The density of states near the Fermi level, density and mean nearest-neighbour distance shown here for 9 crystals that contain gold were obtained by calculation, with SCAN as the method and VASP as the program. The mean atomic mass is not a calculated result. It follows directly from the formula.

| crystal | mean atomic mass (u) | DOS within 0.2 eV of the Fermi level (states/eV per atom) | density (g/cm³) | mean nearest-neighbour distance (Å) |
|---|---|---|---|---|
| GaAu3 (Cu3Au type) | 165 | 0.34 | 16.435 | 2.87 |
| Ag2Au3 (P4/mmm) | 161 | 0.26 | 15.614 | 2.82 |
| AgAu2Sn (F-43m) | 155 | 0.26 | 13.784 | 2.90 |
| CuAu2 (I4/mmm) | 152 | 0.24 | 16.692 | 2.67 |
| NiAuSn4 (P4/mmm) | 122 | 0.36 | 9.139 | 2.74 |
| AuS (zinc blende) | 115 | 0.72 | 8.868 | 2.41 |
| Cu3Au (Cu3Au type) | 97 | 0.27 | 12.646 | 2.62 |
| Li2Au (I4/mcm) | 70 | 0.28 | 6.765 | 2.65 |
| V6FeAu (Pm-3) | 70 | 0.95 | 8.867 | 2.37 |

The mean atomic mass and the mean nearest-neighbour distance tend to move together. A higher mean atomic mass usually comes with a larger mean nearest-neighbour distance, but not in every case. One exception is AuS compared with Li2Au. Although the mean atomic mass of AuS is higher, at 115 u against 70 u, its mean nearest-neighbour distance of 2.41 Å is smaller than the 2.65 Å of Li2Au. No crystal in the table exceeds AgAu2Sn in mean nearest-neighbour distance, which reaches 2.90 Å there, and none falls below V6FeAu, at 2.37 Å.